# Table: density and lattice parameter a for crystals of space group Pa-3 that contain sulfur

We calculate density and lattice parameter a for 10 crystals of space group Pa-3 that contain sulfur with PET-OMAD-S, using UPET, and list them below. Unlike the other values, the mean atomic mass follows directly from the formula.

```
crystal  density (g/cm³)   a (Å)  mean atomic mass (u)
RuS2                6.32  5.5785                    55
RhS2                6.10  5.6647                    56
IrS2                9.33  5.6720                    85
CuS2                4.57  5.7053                    43
PtS2                8.78  5.8098                    86
PdS2                5.63  5.8598                    57
TiS2                3.57  5.9270                    37
MgS2                2.63  6.0662                    29
ZrS2                4.18  6.2720                    52
CdS2                4.73  6.2826                    59
```

A higher density mostly comes with a smaller lattice parameter a. Not every pair follows the rule. The density of CdS2 is higher than that of TiS2, 4.73 g/cm³ against 3.57 g/cm³, yet its lattice parameter a, 6.2826 Å, is larger than that of TiS2, 5.9270 Å. Of all entries, RuS2 shows the smallest lattice parameter a, 5.5785 Å, and CdS2 the largest lattice parameter a, 6.2826 Å.